The following values of density of states near the Fermi level and formation energy for 9 crystals of space group Fmmm are calculated, not measured. The calculations used PBE as implemented in GPAW 26.7.0.

```
crystal      DOS within 0.2 eV of the Fermi level (states/eV per atom)  formation energy (eV/atom)
MnSnBi                                                            0.62                        0.14
Cd2Bi                                                             0.46                        0.08
MnFe3Co2Ni2                                                       1.00                        0.00
AlGaCu                                                            0.35                       −0.11
VW2Si4Ge2                                                         0.35                       −0.24
Ca2CdGe                                                           0.35                       −0.46
CaSbI                                                             0.49                       −0.88
CaSbBr                                                            0.27                       −1.12
BaSbBr                                                            0.65                       −1.26
```

No clear trend links the density of states near the Fermi level to the formation energy among these crystals. The formation energy ranges from −1.26 eV/atom for BaSbBr to 0.14 eV/atom for MnSnBi.